Here we collect the mean nearest-neighbour distance, Young's modulus and elastic constant C33 of 18 crystals of two elements. The values come from calculations with MACE-MPA-0, run in MACE 0.3.16. The formula alone gives the mean atomic mass. No calculation is needed for it.

| crystal | mean atomic mass (u) | mean nearest-neighbour distance (Å) | Young's modulus (GPa) | C33 (GPa) |
|---|---|---|---|---|
| Al9Ni (P-6m2) | 30.2 | 2.72 | 53.77 | 122 |
| NiTe (NiAs type) | 93.1 | 2.68 | 94.08 | 138 |
| MgO (wurtzite) | 20.2 | 1.99 | 131.52 | 141 |
| AuPd (P4/mmm) | 151.7 | 2.85 | 103.37 | 165 |
| Mn2Al (I4/mmm) | 45.6 | 2.42 | 214.28 | 187 |
| Ti2Zn (P6_3/mmc) | 53.7 | 2.66 | 147.96 | 194 |
| NiCu4 (R-3m) | 62.6 | 2.53 | 146.21 | 260 |
| Nb5Co11 (P4mm) | 69.5 | 2.58 | 203.22 | 274 |
| Fe4Pd (R-3m) | 66.0 | 2.48 | 167.65 | 275 |
| Ga2O3 (R-3c) | 37.5 | 1.95 | 219.88 | 302 |
| Zr4N3 (R3m) | 58.1 | 2.29 | 187.99 | 309 |
| Co3Ni (I4/mmm) | 58.9 | 2.49 | 293.46 | 327 |
| CuIr (WC type) | 127.9 | 2.65 | 244.90 | 340 |
| NbRu (P4/mmm) | 97.0 | 2.76 | 160.02 | 341 |
| NbMo (R-3m) | 94.4 | 2.74 | 198.84 | 344 |
| NbRh (P4/mmm) | 97.9 | 2.81 | 198.86 | 371 |
| ZrO2 (P4_2/mnm) | 41.1 | 2.13 | 225.41 | 418 |
| ZrN (NiAs type) | 52.6 | 2.31 | 342.06 | 474 |

There is a trend between the Young's modulus and the elastic constant C33. Crystals with a higher Young's modulus mostly show a higher elastic constant C33. Mn2Al and NbRu break the pattern. The Young's modulus is 214.28 GPa for Mn2Al and 160.02 GPa for NbRu. The elastic constant C33 is 187 GPa for Mn2Al and 341 GPa for NbRu, so that of Mn2Al is lower. The elastic constant C33 is highest for ZrN, at 474 GPa. It is lowest for Al9Ni, at 122 GPa. A mean elastic constant C33 of 400 GPa holds for the 3 crystals that contain zirconium. The other crystals have a mean elastic constant C33 of 252 GPa.